For 12 crystals with the cubic perovskite structure that contain oxygen, the table gives the minimum direct gaps as calculated in VASP 6.6.1 at the G0W0@PBEsol level. The crystal structures were relaxed with PBE before these calculations. The column for mean atomic mass comes from the formula, not from the calculations.

| crystal | minimum direct gap (eV) | mean atomic mass (u) |
|---|---|---|
| BaTiO3 | 3.26 | 47 |
| PbTiO3 | 3.11 | 61 |
| SrHfO3 | 5.83 | 63 |
| SrTiO3 | 3.63 | 37 |
| CaTiO3 | 3.91 | 27 |
| CaSnO3 | 3.92 | 41 |
| MgSnO3 | 3.23 | 38 |
| SrSnO3 | 3.22 | 51 |
| BaZrO3 | 4.91 | 55 |
| CaZrO3 | 5.34 | 36 |
| SrZrO3 | 5.33 | 45 |
| LaAlO3 | 5.03 | 43 |

- The minimum direct gap does not follow the mean atomic mass in any clear way here.
- The 3 crystals that contain zirconium have a mean minimum direct gap of 5.19 eV, the others a mean of 3.90 eV.
- In the series SrTiO3 3.63 eV, SrZrO3 5.33 eV, SrHfO3 5.83 eV, one element moves down its group and the minimum direct gap rises at each step.